## Electron affinity, ionisation energy and minimum direct gap of films that contain oxygen

All values below are calculated results, not measurements: electron affinity, ionisation energy and minimum direct gap of 7 films that contain oxygen, obtained with LDA using GPAW 26.7.0 with local orbitals. The structures had been relaxed with PBE beforehand.

| crystal | crystal structure | film | electron affinity (eV) | ionisation energy (eV) | minimum direct gap (eV) |
|---|---|---|---|---|---|
| HfSiO4(110) | F-43m | 8.7 Å | 5.216 | 5.88 | 0.67 |
| GeO2(0001) | P3_121 | 5.8 Å | 6.184 | 8.21 | 2.04 |
| Zn3S2O(10-10) | – | 10 Å, O at the surface | 4.573 | 6.03 | 1.45 |
| Ta2O5(010) | – | 13 Å, O at the surface | 5.190 | 5.95 | 1.75 |
| ZnBe3O4(010) | Amm2 | 6.8 Å | 4.276 | 4.67 | 0.40 |
| HfO2(100) | P4_2/nmc | 10.8 Å | 2.683 | 6.32 | 3.68 |
| SiO2(001) | P4_32_12 | 7.1 Å | 4.279 | 8.10 | 3.84 |

Minimum direct gap ranges from 0.40 eV for ZnBe3O4(010) to 3.84 eV for SiO2(001). As a rule, ionisation energy and minimum direct gap go up together here: a higher ionisation energy mostly comes with a larger minimum direct gap. The tendency breaks for GeO2(0001) and HfO2(100). Although the ionisation energy of GeO2(0001) (8.21 eV) is higher than that of HfO2(100) (6.32 eV), the minimum direct gap of GeO2(0001) (2.04 eV) is smaller than that of HfO2(100) (3.68 eV). The ionisation energy of GeO2(0001) (8.21 eV) is close to that of SiO2(001) (8.10 eV). Their minimum direct gap values, 2.04 eV and 3.84 eV, are not.